Each of the 10 crystals of three elements below is given with its density, Poisson's ratio and volume per atom. These were calculated with MACE-MPA-0 in MACE 0.3.16.

| crystal | density (g/cm³) | Poisson's ratio | volume per atom (Å³) |
|---|---|---|---|
| ZrNbC2 (P4/nmm) | 7.0 | 0.243 | 12.26 |
| TiTaSi2 (Pmm2) | 7.8 | 0.321 | 15.17 |
| Pb2SO (R-3m) | 8.6 | 0.437 | 22.23 |
| In3Pd8Sn (P-6m2) | 10.5 | 0.405 | 17.29 |
| GeSiO3 (cubic perovskite) | 5.2 | 0.299 | 9.52 |
| Mg4SnO5 (R-3m) | 4.5 | 0.322 | 10.91 |
| Fe2CoPt (P2/m) | 11.7 | 0.361 | 12.92 |
| Si2PbN4 (I-42d) | 6.2 | 0.327 | 12.17 |
| HfVO4 (Pmc2_1) | 4.3 | 0.403 | 18.89 |
| MgAs2O6 (P-42_1m) | 4.8 | 0.258 | 10.30 |

A higher Poisson's ratio goes with a larger volume per atom in most cases here. An exception is GeSiO3. It has a higher Poisson's ratio than ZrNbC2 (0.299 and 0.243), yet a smaller volume per atom (9.52 Å³ and 12.26 Å³). Pb2SO has the highest Poisson's ratio in the table, 0.437. ZrNbC2 has the lowest Poisson's ratio, 0.243.